For 9 point defects in crystals that contain silicon, maximum gap near the Fermi level and change in volume per atom were calculated with r2SCAN+rVV10, using the unnamed plane-wave code.

```
crystal	crystal structure	defect	max. gap near the Fermi level (eV)	change in volume (%)
Si3N4	P31c	Sn-doped, cell of 28 atoms	4.3	4.29
SiC2N4	Pn-3m	Ge-doped, cell of 56 atoms	3.0	-5.56
CuSiO3	Pmma	Li-doped, cell of 40 atoms	1.7	-1.29
SiS2	CdI2 type	Br-doped, cell of 54 atoms	1.6	1.15
Cu2SiS3	Cmc2_1	Se-doped, cell of 36 atoms	1.5	0.92
TiSiC2	R3m	Hf-doped, −1% biaxial strain in the (0001) plane, cell of 64 atoms	1.5	0.39
Cd2Si2As3P	C2	Se-doped, cell of 32 atoms	1.1	1.46
SiC	P6_3mc	Fe-doped, cell of 48 atoms	0.8	0.15
RuSi	P2_13	6.25% Fe	0.2	-0.99
```

In this table the change in volume per atom and the maximum gap near the Fermi level show no clear relation. Sn-doped Si3N4 has the largest maximum gap near the Fermi level in the table, 4.3 eV, and RuSi with 6.25% Fe the smallest, 0.2 eV.